Recorded below are the formation energy and band gap of 8 crystals of space group Cc that contain phosphorus. Every value was calculated with PBEsol using Quantum ESPRESSO.

```
crystal  formation energy (eV/atom)  band gap (eV)
TaNb2P3                     −1.0869            0.0
TaNbP2                      −1.0701            0.0
Nb4AsP3                     −1.0071            0.0
Si5GeP8                      0.0077            0.5
Al2AsP                      −0.5036            1.3
Al3As2P                     −0.4814            1.3
Al3AsP2                     −0.5278            1.4
AlGa2P3                     −0.4614            1.5
```

On the whole, the band gap is larger where the formation energy is higher. Si5GeP8 and Al3AsP2 do not fit the pattern. With 0.0077 eV/atom, Si5GeP8 has a higher formation energy than Al3AsP2 with −0.5278 eV/atom, yet the band gap of Si5GeP8 (0.5 eV) is smaller than that of Al3AsP2 (1.4 eV). The 4 crystals that contain aluminium have a mean band gap of 1.4 eV, the remainder one of 0.1 eV.